Crystals of space group P3 that contain oxygen and their lattice parameter a, density and band gap

The lattice parameter a, density and band gap given below for 13 crystals of space group P3 that contain oxygen were obtained from r2SCAN calculations performed with VASP. The mean atomic mass is fixed by the chemical formula and is therefore not a result of the calculations.

| crystal | a (Å) | density (g/cm³) | band gap (eV) | mean atomic mass (u) |
|---|---|---|---|---|
| HfSi2PbO8 | 5.508 | 3.775 | 2.3 | 47 |
| SiSn3O8 | 5.494 | 3.284 | 3.0 | 43 |
| KNaTeO3 | 6.047 | 3.710 | 3.9 | 40 |
| Si2GePbO8 | 5.209 | 3.536 | 2.4 | 39 |
| WSi2GeO8 | 5.164 | 3.406 | 0.0 | 37 |
| HfSi2GeO8 | 5.280 | 3.237 | 5.2 | 36 |
| Ti2GeSnO8 | 5.700 | 2.525 | 4.3 | 35 |
| Si2SbAs3O14 | 4.897 | 3.903 | 3.2 | 31 |
| HfSi2CO8 | 4.816 | 3.473 | 5.4 | 31 |
| ZrSi2GeO8 | 5.278 | 2.577 | 5.3 | 29 |
| TiSi2GeO8 | 5.206 | 2.382 | 4.8 | 25 |
| TiSi3O8 | 5.206 | 2.069 | 4.8 | 22 |
| Si3CO8 | 4.699 | 2.357 | 6.3 | 19 |

- Across the table, the lattice parameter a is largest for KNaTeO3 (6.047 Å) and smallest for Si3CO8 (4.699 Å).
- There is a broad tendency for the mean atomic mass to increase with the lattice parameter a: entries with a larger lattice parameter a mostly show a higher mean atomic mass.
- A comparison of ZrSi2GeO8 and WSi2GeO8 runs against this tendency. ZrSi2GeO8 has the larger lattice parameter a of the two (5.278 Å against 5.164 Å), while its mean atomic mass (29 u) is lower than that of WSi2GeO8 (37 u).
- Si2GePbO8 (5.209 Å) and TiSi3O8 (5.206 Å) differ little in lattice parameter a. Their mean atomic masses, 39 u and 22 u, are however clearly distinct.